The table below lists the work function, maximum atomic spin moment and density of states near the Fermi level of 14 films that contain copper, all calculated with PBE in GPAW. Before these calculations, the structures had been relaxed with PBEsol.

```
crystal	crystal structure	film	work function (eV)	max. spin moment of an atom (μB)	DOS within 0.2 eV of the Fermi level (states/eV per atom)
Mg2TiAl3Cu2(001)	–	14 Å, Ti at the surface	2.988	0.856	0.53
Ti4CuSi3(100)	–	13 Å, Cu at the surface	3.043	0.432	0.66
MgFeCuMo(110)	P4mm	7.5 Å	3.953	2.640	0.76
CoCu(10-10)	P-3m1	8.6 Å	4.127	1.710	0.68
MnCuAs(100)	P4/nmm	3.5 Å	4.131	3.028	0.68
Al2CoCu3(11-20)	R-3m	5.8 Å	4.154	1.244	0.67
TiAlCuIr(110)	–	8 Å, Ti at the surface	4.165	0.042	0.62
Al2Co3Cu3(10-10)	R-3m	5.8 Å	4.180	1.479	0.88
CoCuAg2(110)	P4mm	5.8 Å	4.328	1.724	0.73
Mn3CuAs2(100)	–	7 Å, Cu at the surface	4.341	3.160	0.67
Al2CoCu(110)	P4/mmm	4.0 Å	4.515	0.608	0.65
CoCuPt(11-20)	P3m1	6.6 Å	4.691	1.922	1.04
CuSnO2(100)	I4mm	7.7 Å	4.755	0.350	0.48
CoCu3(111)	Cu3Au type	8.2 Å	4.901	1.551	1.04
```

Across the table, the maximum atomic spin moment ranges from 0.042 μB for TiAlCuIr(110) to 3.160 μB for Mn3CuAs2(100). In most cases, a larger maximum atomic spin moment goes together with a higher density of states near the Fermi level. This does not hold for Mn3CuAs2(100) compared with CoCu3(111). With a larger maximum atomic spin moment, 3.160 μB versus 1.551 μB, Mn3CuAs2(100) nonetheless has a lower density of states near the Fermi level, 0.67 states/eV per atom versus 1.04 states/eV per atom. MnCuAs(100) and Al2Co3Cu3(10-10) provide a further exception: with 3.028 μB, the maximum atomic spin moment of MnCuAs(100) is larger than the 1.479 μB of Al2Co3Cu3(10-10), while the density of states near the Fermi level of MnCuAs(100), at 0.68 states/eV per atom, is lower than that of Al2Co3Cu3(10-10) (0.88 states/eV per atom). Splitting the table into the 3 crystals that contain titanium and the rest gives mean values of maximum atomic spin moment of 0.443 μB and 1.765 μB, respectively.